### Crystals that contain oxygen and their calculated volume per atom, density and band gap

We calculated the volume per atom, density and band gap of 11 crystals that contain oxygen using PBE as implemented in CP2K, and the results are collected in the following table. The mean atomic mass given in the table follows from the composition alone and does not depend on the calculations.

```
crystal    structure  volume per atom (Å³)  density (g/cm³)  mean atomic mass (u)  band gap (eV)
ZrHfO4        I4_1md                  12.7            7.245                 55.62           3.70
InAg7O4         C2/m                  19.5            6.644                 77.83           0.00
Al2GeSnO6         R3                  10.7            5.298                 34.13           1.22
YAlO3           R-3c                  10.4            5.259                 32.78           5.07
LiGaO2          R-3m                   9.3            4.849                 27.17           3.58
Sr2MgMoO6       I4/m                  12.9            5.055                 39.15           2.15
SrCaTi2O6      I-42m                  11.9            4.449                 31.94           2.12
Sr2HfRuO6     P4/mmm                  13.3            6.882                 55.08           0.00
ZrHfO4            C2                  30.6            3.017                 55.62           4.64
AuPO2           R-3m                  13.4            8.034                 64.99           0.00
ZrHfNb2O8       P2/m                  10.8            7.483                 48.63           0.00
```

Among the crystals in the table, ZrHfO4 (C2) has the largest volume per atom (30.6 Å³), whereas LiGaO2 has the smallest (9.3 Å³). A higher mean atomic mass is mostly found in crystals whose volume per atom is also larger. Not all pairs follow the trend. For SrCaTi2O6, the volume per atom is larger than for Al2GeSnO6 (11.9 Å³ against 10.7 Å³), while the mean atomic mass of SrCaTi2O6 (31.94 u) is lower than that of Al2GeSnO6 (34.13 u). The 3 crystals that contain zirconium have a mean volume per atom of 18.0 Å³, while the remaining ones average 12.7 Å³.

Band gaps calculated with PBE are usually smaller than measured ones.